Listed below are the minimum direct gaps of 7 crystals with the fluorite structure, as calculated with LDA in FLEUR MaX-R8.1. Before these calculations, the crystal structures had been relaxed with PBEsol. No calculation is needed for the mean atomic mass, which follows from the formula alone.

```
crystal  mean atomic mass (u)  minimum direct gap (eV)
PbF2                     81.7                     4.41
BaF2                     58.4                     6.71
CeO2                     57.4                     2.07
SnF2                     52.2                     3.33
RuO2                     44.4                     1.05
ZrO2                     41.1                     3.71
CaF2                     26.0                     7.28
```

Knowing the mean atomic mass of a crystal here says little about its minimum direct gap. Of the entries, 3 contain oxygen. Their mean minimum direct gap is 2.28 eV, while the remaining crystals average 5.43 eV. At the top end of the minimum direct gap range stands CaF2 with 7.28 eV. The bottom end is RuO2 with 1.05 eV. With mean atomic mass values of 58.4 u and 57.4 u, BaF2 and CeO2 are almost alike in this respect. Their minimum direct gap, however, differs clearly, at 6.71 eV and 2.07 eV.